Values of maximum zone-centre phonon frequency without LO shift, formation energy and minimum direct gap are given for 10 crystals that contain rubidium. All were calculated with PBEsol in GPAW.

| crystal | max. phonon at Γ, no LO shift (cm⁻¹) | formation energy (eV/atom) | minimum direct gap (eV) |
|---|---|---|---|
| Rb2Mg2SbP (P4mm) | 294.16 | -0.59 | 1.149 |
| Rb2TeBr3Cl3 (R3m) | 257.40 | -1.28 | 2.412 |
| RbKO (P4/nmm) | 344.04 | -0.92 | 1.540 |
| Rb4HgP2 (R-3m) | 321.57 | -0.35 | 0.930 |
| RbI (CsCl type) | 63.05 | -1.64 | 3.686 |
| Rb2SnCl6 (Fm-3m) | 299.97 | -1.57 | 2.438 |
| Rb2TiCl6 (Fm-3m) | 331.81 | -1.90 | 2.130 |
| CsRbHfI6 (F-43m) | 153.42 | -1.45 | 1.997 |
| RbAu3Se2 (P-3m1) | 248.03 | -0.36 | 1.599 |
| RbAgO (P4/nmm) | 572.01 | -0.23 | 0.721 |

A larger minimum direct gap mostly goes with a lower formation energy in this set. Against the trend, Rb2SnCl6, although its minimum direct gap (2.438 eV) is larger than that of Rb2TiCl6 (2.130 eV), has a formation energy of -1.57 eV/atom, which is higher than the -1.90 eV/atom of Rb2TiCl6. The minimum direct gap is largest for RbI (3.686 eV) and smallest for RbAgO (0.721 eV).